Set: 14 crystals of space group P6_3/m. Quantities: lattice parameter a and density. Source: PBEsol calculations in GPAW 26.7.0. The mean atomic mass was not computed in these runs. It is set by the composition.

```
crystal   a (Å)  density (g/cm³)  mean atomic mass (u)
Nb3Se4    9.976             6.69                    85
RbMo3Te3  9.802             6.61                   108
KMo3Te3   9.586             6.48                   101
Nb3S4     9.523             5.15                    58
Sn3N4     8.814             5.93                    59
InMo3Se3  8.745             7.16                    91
KMo3S3    8.723             4.85                    60
NaMo3Se3  8.598             6.37                    78
Ge3N4     8.094             5.18                    39
Fe2Se3O9  7.899             4.14                    35
Sr3InN3   7.731             4.99                    60
Si3N4     7.648             3.15                    20
Sr3AlN3   7.554             4.18                    47
YCl3      7.301             3.55                    49
```

Top of the range in density: InMo3Se3, 7.16 g/cm³. Bottom: Si3N4, 3.15 g/cm³. A higher density usually goes with a higher mean atomic mass in this table. The trend fails for Ge3N4 against KMo3S3. Density: 5.18 g/cm³ and 4.85 g/cm³. Mean atomic mass: 39 u and 60 u. The mean atomic mass of Ge3N4 is lower despite the higher density. The volume per atom is 20.693 Å³ for KMo3S3 and 12.554 Å³ for Ge3N4. The extra room outweighs the heavier atoms. That is why KMo3S3 is the less dense crystal. Likewise, Nb3Se4 does not follow the tendency when set against KMo3Te3. Its density is 6.69 g/cm³, while KMo3Te3 has 6.48 g/cm³. So Nb3Se4 has the higher density. Its mean atomic mass of 85 u is still lower than the 101 u of KMo3Te3. KMo3Te3 is less dense than Nb3Se4, although its atoms are heavier. The reason is volume. The volume per atom of KMo3Te3 is 25.963 Å³. For Nb3Se4 it is 21.087 Å³. Density is mass over volume per atom. Group 1: the 5 crystals that contain molybdenum, mean density 6.29 g/cm³. Group 2: all others, mean density 4.77 g/cm³.